Results for crystals that contain iron: volume per atom, degree of spin polarisation near the Fermi level and net spin moment per atom

Below are the volume per atom, degree of spin polarisation near the Fermi level and net spin moment per atom of 15 crystals that contain iron. All values were calculated with vdW-DF-cx using SIESTA.

| crystal | structure | volume per atom (Å³) | degree of spin polarisation (%) | net moment per atom (μB) |
|---|---|---|---|---|
| FeNi | R-3m | 10.842 | 46.9 | 1.6 |
| FeNi | CsCl type | 11.209 | 79.1 | 1.7 |
| ZnFeO2 | P-6m2 | 11.405 | 96.4 | 1.0 |
| V2MnFe | P4/mmm | 11.528 | 42.0 | 0.1 |
| VFe | CsCl type | 11.541 | 61.0 | 0.4 |
| FeCoNiPd | Pmmm | 11.908 | 60.4 | 1.4 |
| Fe3Pd | Cu3Au type | 12.402 | 69.0 | 2.1 |
| Fe3Pt | Cu3Au type | 12.440 | 39.5 | 2.0 |
| ScFeBi2O6 | C2/m | 12.536 | 77.0 | 0.2 |
| FeRu | CsCl type | 12.578 | 17.4 | 1.5 |
| FeRh | CsCl type | 13.216 | 80.8 | 2.1 |
| FeIr3 | Cu3Au type | 13.564 | 28.5 | 0.7 |
| Fe4Te3Se | P4mm | 20.151 | 20.0 | 1.1 |
| FePb2TeSe2 | P3m1 | 26.395 | 93.5 | 0.7 |
| FeI2 | CdI2 type | 30.437 | 99.7 | 1.3 |

Volume per atom ranges from 10.842 Å³ for FeNi (R-3m) to 30.437 Å³ for FeI2. In these data, volume per atom and net spin moment per atom do not appear to be related in any clear way. For Fe3Pt, volume per atom is 12.440 Å³ and net spin moment per atom is 2.0 μB. For ScFeBi2O6, volume per atom is nearly the same at 12.536 Å³, while net spin moment per atom is clearly different at 0.2 μB.